# Crystals of space group C2/m and their calculated maximum atomic spin moments

The following table contains maximum atomic spin moments for 12 crystals of space group C2/m. The values were calculated with VASP at the HSE06 level. The geometries used here had been relaxed with PBE. The column of mean atomic masses is taken from the formulas and does not stem from the calculations.

| crystal | max. spin moment of an atom (μB) | mean atomic mass (u) |
|---|---|---|
| NaZr2CoCl11 | 2.72 | 43.6 |
| Li2VCrO4 | 2.83 | 22.6 |
| LiCrO2 | 2.87 | 22.7 |
| CuCrO2 | 2.90 | 36.9 |
| FeH4Cl2O2 | 3.68 | 18.1 |
| KCrF3 | 3.75 | 29.6 |
| AlGaFe2F10 | 3.75 | 28.5 |
| Li2NbMn3O8 | 3.77 | 28.5 |
| NaFeO2 | 4.20 | 27.7 |
| V2MnO6 | 4.47 | 28.1 |
| MnH4Br2O2 | 4.59 | 27.9 |
| MnFeS2O8 | 4.62 | 25.2 |

The maximum atomic spin moment ranges from 2.72 μB for NaZr2CoCl11 to 4.62 μB for MnFeS2O8. The maximum atomic spin moment and the mean atomic mass do not appear to be related in any clear way here.